We calculated the mean nearest-neighbour distance and density of 12 elemental crystals using rev-vdW-DF2 as implemented in CP2K 2026.2. The table below collects the values.

| crystal | structure | mean nearest-neighbour distance (Å) | density (g/cm³) |
|---|---|---|---|
| Ir | fcc | 2.72 | 22.3 |
| Pt | I4/mmm | 2.73 | 20.7 |
| Au | bcc | 2.84 | 18.5 |
| Rh | fcc | 2.70 | 12.2 |
| Pd | hcp | 2.76 | 11.6 |
| Sb | Pm-3m | 3.14 | 6.5 |
| Se | Pm-3m | 2.84 | 5.7 |
| Se | Pbam | 2.53 | 5.5 |
| Ge | P6_3/mmc | 2.50 | 5.0 |
| Sr | fcc | 4.25 | 2.7 |
| S | Pbam | 2.09 | 2.6 |
| Mg | bcc | 3.13 | 1.7 |

Across these crystals, the mean nearest-neighbour distance and the density appeared to vary independently. At one end of the range was Sr, with a mean nearest-neighbour distance of 4.25 Å. At the other was S, with 2.09 Å.